Crystals of space group I4/mmm and their calculated shear modulus, longitudinal speed of sound and transverse speed of sound

The table lists the shear modulus, longitudinal speed of sound and transverse speed of sound of 12 crystals of space group I4/mmm. All values were calculated with LDA in GPAW 26.7.0.

```
crystal     shear modulus (GPa)  longitudinal speed of sound (km/s)  transverse speed of sound (km/s)
Sn                        13.69                                 3.2                              1.33
Sr2Hg                     15.35                                 2.8                              1.61
CuAgSn                    22.44                                 3.7                              1.55
SrCu2Se2                  25.45                                 4.1                              1.97
SnPb2TeSe2                29.83                                 3.4                              1.93
Ge                        37.33                                 4.8                              2.70
Si                        45.60                                 8.2                              4.52
BaPd2P2                   53.24                                 4.9                              2.65
NbW2                     125.91                                 5.3                              2.80
TaW2                     134.62                                 5.0                              2.65
W2Mo                     148.43                                 5.5                              2.97
C                        435.04                                17.2                             11.27
```

Crystals with a higher shear modulus mostly have a higher longitudinal speed of sound as well. TaW2 and Si form an exception. TaW2 has the higher shear modulus of the two, with 134.62 GPa against 45.60 GPa. Its longitudinal speed of sound, however, is lower, with 5.0 km/s against 8.2 km/s. Among these crystals, the shear modulus is highest for C (435.04 GPa). It is lowest for Sn (13.69 GPa).